Data brief: volume per atom and density of crystals of three elements

Using SevenNet 0.13.0, SevenNet-0 calculations were carried out for 17 crystals of three elements. The table holds their calculated volume per atom and density.

```
crystal    structure  volume per atom (Å³)  density (g/cm³)
TiWN2          P-6m2                 10.06             10.7
ZnCuO2         P-4m2                 12.10              5.5
Co10NiPd5         Pm                 12.46              9.8
Zr2CN           C2/m                 12.75              6.8
Li3BrO         Pm-3m                 12.77              3.0
NbMnP           Pnma                 13.24              7.5
YInO3           C2/m                 14.63              5.7
Pd5Pt3Mo4         C2                 15.30             13.6
Hf2InC      P6_3/mmc                 17.89             11.2
Zr3Mn3Bi2        R32                 19.68              9.0
CeAl2Ga2      I4/mmm                 19.77              5.6
SnSiO4          C2/m                 20.02              2.9
LaCoSi        P4/nmm                 20.09              6.2
Li2AgSn2    I4_1/amd                 21.62              5.5
Al3BSb4        P-43m                 26.69              4.5
HgPtPb4         I422                 27.20             12.5
HfNbCl6        Fm-3m                 30.22              3.3
```

Across the table, the density ranged from 2.9 g/cm³ for SnSiO4 to 13.6 g/cm³ for Pd5Pt3Mo4. Sorting by the density did not bring the volume per atom into any clear order here. For each crystal, the mean atomic mass in u was divided by the volume per atom in Å³, and the quotient was multiplied by 1.6605 to express density in g/cm³. For the 4 entries that contain oxygen, the mean density came to 4.3 g/cm³. For the others it came to 8.2 g/cm³.